### Computed density and volume per atom of crystals of two elements

We calculate the density and volume per atom of 9 crystals of two elements with RPBE+D4 in VASP and collect the values in the table below. The formula alone fixes the mean atomic mass, so it is not a calculated result.

| crystal | structure | density (g/cm³) | mean atomic mass (u) | volume per atom (Å³) |
|---|---|---|---|---|
| PbTe | rock salt | 8.25 | 167.4 | 33.7 |
| FePt | P4/mmm | 15.32 | 125.5 | 13.6 |
| GaSb | zinc blende | 5.67 | 95.7 | 28.0 |
| GaAs | wurtzite | 5.38 | 72.3 | 22.3 |
| ScGa3 | Cu3Au type | 6.47 | 63.5 | 16.3 |
| AlNi3 | Cu3Au type | 7.73 | 50.8 | 10.9 |
| MoSi2 | I4/mmm | 6.50 | 50.7 | 13.0 |
| TiC | rock salt | 5.01 | 29.9 | 9.9 |
| ScF3 | ReO3 type | 2.50 | 25.5 | 17.0 |

Crystals with a higher density mostly have a higher mean atomic mass as well. AlNi3 and GaSb go against this tendency: AlNi3 has the higher density (7.73 g/cm³ against 5.67 g/cm³), yet its mean atomic mass is lower (50.8 u against 95.7 u).

We compare the two factors of the density. The mean atomic mass of GaSb is higher, which raises its density, but its volume per atom of 28.0 Å³ exceeds the 10.9 Å³ of AlNi3 by enough that GaSb is still the less dense crystal. The density ranges from 2.50 g/cm³ for ScF3 to 15.32 g/cm³ for FePt.